Calculated change in volume per atom, substitution energy and distance to the site's neighbours for a set of point defects in crystals that contain mercury

The following table reports calculated values of the change in volume per atom, substitution energy and distance to the site's neighbours for 10 point defects in crystals that contain mercury, obtained at the MACE-MPA-0 level in MACE 0.3.16.

| crystal | crystal structure | defect | change in volume (%) | substitution energy (eV) | mean distance to neighbours (Å) |
|---|---|---|---|---|---|
| Al2HgS4 | spinel | Bi-doped, cell of 28 atoms | 2.76 | 1.0 | 2.6435 |
| Hg2SeS | P3m1 | Br-doped, cell of 36 atoms | 1.21 | -0.5 | 2.9848 |
| HgZnTe2 | P6_3mc | Ga-doped, cell of 32 atoms | 1.01 | 0.6 | 2.7738 |
| GaCuHg2Se4 | I-42m | Cd-doped, cell of 32 atoms | -0.19 | -0.8 | 2.6828 |
| ZnHg2Te3 | Cm | Sb-doped, cell of 24 atoms | -0.25 | 0.8 | 2.7586 |
| Cd3HgS4 | Amm2 | Ag-doped, cell of 32 atoms | -0.37 | 0.4 | 2.5586 |
| Cd3Hg3Te4S2 | Pm | Cl-doped, cell of 24 atoms | -0.43 | -0.7 | 2.9930 |
| Hg2TeS | R3m | P-doped, cell of 28 atoms | -0.81 | 0.6 | 2.5023 |
| Hg2TeSe | P3m1 | Zn-doped, cell of 36 atoms | -1.29 | -0.7 | 2.6411 |
| Ca3Hg3As2P | P3 | Si-doped, cell of 27 atoms | -1.34 | 0.8 | 3.0350 |

Within this table, the change in volume per atom and the substitution energy show no clear relation to each other. For the 3 crystals that contain selenium, the mean substitution energy comes to -0.7 eV, and for the remaining crystals to 0.5 eV. Cd-doped GaCuHg2Se4 has the lowest substitution energy in the table, -0.8 eV, whereas that of Bi-doped Al2HgS4, 1.0 eV, is the highest. Throughout, the defects are taken to be neutral, and their energies are referred to the pure elements with which atoms are exchanged.